The gap between filled and empty levels and maximum atomic spin moment of 6 point defects in crystals that contain nitrogen were calculated with PBEsol, using VASP, and are collected in the table.

\begin{tabular}{lrrrr}
\hline
crystal & crystal structure & defect & gap between filled and empty levels (eV) & max. spin moment of an atom (μB) \\
\hline
AlBN2 & Pm & C-doped, cell of 32 atoms & 0.10 & 0.3 \\
Si3Ge3N8 & R3 & Bi-doped, cell of 28 atoms & 0.00 & 0.2 \\
ZnN2O6 & Pa-3 & Al-doped, cell of 36 atoms & 0.00 & 0.1 \\
B3PC6N2 & P1 & O-doped, cell of 48 atoms & 0.17 & 0.3 \\
ZrHf2Si3N8 & P1 & N vacancy (site 8 of 8), cell of 27 atoms & 0.02 & 0.2 \\
GaN & wurtzite & Ga interstitial, cell of 37 atoms & 0.00 & 0.2 \\
\hline
\end{tabular}

Crystals with a larger maximum atomic spin moment mostly have a larger gap between filled and empty levels as well.